### Crystals of space group Pm compared by effective electron mass, band gap, volume per atom and lattice parameter b

We calculated the effective electron mass, band gap, volume per atom and lattice parameter b for 6 crystals of space group Pm, using r2SCAN+D4 in VASP 6.6.1, and collected the results in the table that follows.

```
crystal      electron mass (mₑ)  band gap (eV)  volume per atom (Å³)  b (Å)
Bi4SeS3Cl4                 0.59           2.13                  26.7  3.996
Bi4Se3SCl4                 0.39           2.02                  27.8  4.004
Zn3CdTe2Se2                0.11           1.13                  26.7  4.210
Sb2TeSeS                   0.44           0.63                  28.1  4.071
Sb4Te2Se3S                 0.77           0.56                  28.6  4.091
BiSb3Te6                   0.12           0.43                  33.7  4.312
```

On the whole, the larger the volume per atom, the smaller the band gap, as a rule rather than without fail. An exception is Bi4Se3SCl4: its volume per atom is larger than that of Zn3CdTe2Se2 (27.8 Å³ against 26.7 Å³), yet its band gap is larger (2.02 eV against 1.13 eV). Averaged over the 3 crystals that contain antimony, the volume per atom is 30.1 Å³. For the remaining ones it is 27.1 Å³.